# Computed values for point defects in crystals that contain tantalum: density of states near the Fermi level, distance to the site's neighbours and change in volume per atom

This table covers 15 point defects in crystals that contain tantalum. For each, the density of states near the Fermi level, distance to the site's neighbours and change in volume per atom were computed with r2SCAN. VASP was used.

```
crystal	crystal structure	defect	DOS within 0.4 eV of the Fermi level (states/eV per atom)	mean distance to neighbours (Å)	change in volume (%)
HfTaB2	P4/mmm	Si-doped, cell of 32 atoms	0.310	2.4724	2.231
Ta2W3Si8Ge2	Fmm2	25% Bi	0.240	2.7485	2.671
Ta2Al5Ag	P4/mmm	Pb-doped, cell of 32 atoms	0.369	2.9006	1.098
Ta5NbN6	P-62m	16.7% C	0.122	2.1470	1.030
TaNbIn2N4	P-6m2	6.25% C	0.162	2.2482	0.600
Zr3Ta4C7	C2/m	7.14% P	0.279	2.4532	3.218
Ta2WMoSi8	Cmm2	25% Nb	0.231	2.6552	0.062
TaWMo2Si8	Pmmm	6.25% In	0.238	2.7286	2.920
TaB2	P6/mmm	25% Nb	0.310	2.4381	0.242
TiTaAl6	P4/mmm	Si-doped, cell of 32 atoms	0.261	2.7995	-0.792
TaW	Cmmm	Zr-doped, cell of 32 atoms	0.755	2.8306	0.567
TaVC2	P4/mmm	12.5% W	0.466	2.1953	0.829
Ta2CN	P3m1	25% O, −3% biaxial strain in the (0001) plane	0.422	2.1822	0.848
Ta4Nb2N3	C2/m	25% Sb	0.311	2.6237	6.239
Ta3NbC2	P2/m	25% B	0.406	2.2274	1.395
```

- Of all entries, the distance to the site's neighbours of Pb-doped Ta2Al5Ag is largest (2.9006 Å). That of Ta5NbN6 with 16.7% C is smallest (2.1470 Å).
- Between density of states near the Fermi level and distance to the site's neighbours, no clear connection appears in this table.
- Of these crystals, 4 contain carbon. Their mean distance to the site's neighbours is 2.2645 Å. For the others, it is 2.5993 Å.